Calculated density, volume per atom and band gap of crystals that contain tellurium

Here we compare 14 crystals that contain tellurium in terms of their density, volume per atom and band gap. The values were computed with HSE06+D3, using VASP. Unlike the other columns, the mean atomic mass is not calculated but read off from the formula.

| crystal | structure | mean atomic mass (u) | density (g/cm³) | volume per atom (Å³) | band gap (eV) |
|---|---|---|---|---|---|
| Bi4Sb2Te3Se4S2 | P-1 | 122.82 | 6.845 | 29.794 | 1.3 |
| Bi3Sb3Te3Se4S2 | P1 | 117.00 | 6.611 | 29.387 | 1.2 |
| Sb2TeSe2 | R-3m | 105.81 | 6.128 | 28.674 | 0.8 |
| Y2Bi2Te3S3 | Pm | 107.48 | 5.911 | 30.192 | 1.2 |
| Ga2Te5 | C2/m | 111.06 | 5.672 | 32.517 | 0.9 |
| InTe | R3m | 121.21 | 5.531 | 36.389 | 1.0 |
| In2TeSe | Cm | 109.05 | 5.414 | 33.449 | 1.1 |
| La2Te2S | R-3m | 113.02 | 5.268 | 35.621 | 1.7 |
| YSiTe3 | P-31m | 99.96 | 4.929 | 33.672 | 1.5 |
| Sc2Te2S | R-3m | 75.43 | 4.789 | 26.158 | 0.6 |
| SiTe2 | Ibam | 94.43 | 4.297 | 36.488 | 1.1 |
| Mg2Al2Te2S3 | P-3m1 | 50.44 | 3.499 | 23.938 | 3.0 |
| SiTeS | Ima2 | 62.58 | 3.207 | 32.408 | 2.1 |
| TeH4CN2 | P2_1/c | 21.46 | 2.382 | 14.955 | 4.1 |

As a rule, crystals with a higher mean atomic mass also tend to have a higher density, though the tendency is not strict. Compare La2Te2S with Sb2TeSe2. Although La2Te2S has the higher mean atomic mass (113.02 u versus 105.81 u), its density of 5.268 g/cm³ is lower than that of Sb2TeSe2, which is 6.128 g/cm³. Why is La2Te2S less dense than Sb2TeSe2 when its atoms are heavier? They take up more room, 35.621 Å³ per atom against 28.674 Å³, and since density is mass over volume, that settles it. For the 3 crystals that contain antimony, the density averages 6.528 g/cm³. The other crystals in the table average 4.627 g/cm³. The density spans a range from 2.382 g/cm³ for TeH4CN2 to 6.845 g/cm³ for Bi4Sb2Te3Se4S2.

Not every crystal considered here need be one that can be made. Some exist only on paper, and calculations of this kind cannot settle the question.